Computed values of maximum shift of a host atom, defect formation energy and maximum gap near the Fermi level: hydrogen interstitials

For each of 10 hydrogen interstitials, the table gives maximum shift of a host atom, defect formation energy and maximum gap near the Fermi level. The values come from calculations with PBEsol, carried out in VASP 6.6.1.

| crystal | crystal structure | defect | max. shift of a host atom (Å) | defect formation energy (eV) | max. gap near the Fermi level (eV) |
|---|---|---|---|---|---|
| K2NbSbO6 | Pmm2 | H interstitial, cell of 31 atoms | 0.237 | 0.107 | 0.518 |
| VF2 | rutile | H interstitial, +0.5% biaxial strain in the (001) plane, cell of 25 atoms | 0.359 | 0.853 | 0.459 |
| Cs2Se | Pnma | H interstitial, cell of 25 atoms | 0.104 | 1.415 | 1.134 |
| BaNa4S2Br2 | P4/mmm | H interstitial, cell of 37 atoms | 0.472 | 1.511 | 2.016 |
| HfSi2GeO8 | Pmm2 | H interstitial, cell of 25 atoms | 0.182 | 2.014 | 2.770 |
| Na2Si2Se5 | Cmcm | H interstitial, cell of 37 atoms | 0.185 | 2.032 | 2.300 |
| YTaO4 | P2/c | H interstitial, cell of 25 atoms | 0.189 | 2.113 | 3.872 |
| SiO2 | P4_32_12 | H interstitial, cell of 25 atoms | 0.034 | 2.400 | 3.369 |
| Zr3HfO8 | Pmm2 | H interstitial, cell of 25 atoms | 0.518 | 2.648 | 3.745 |
| MgS | rock salt | H interstitial, cell of 33 atoms | 0.192 | 2.795 | 1.810 |

Where the defect formation energy is higher, the maximum gap near the Fermi level is mostly larger as well. The tendency does not hold in every case. Compare the H interstitial in MgS and the H interstitial in HfSi2GeO8: the former has the higher defect formation energy (2.795 eV against 2.014 eV), but its maximum gap near the Fermi level is smaller (1.810 eV against 2.770 eV). Averaged over the 5 crystals that contain oxygen, the maximum gap near the Fermi level is 2.855 eV. Over the others it is 1.544 eV.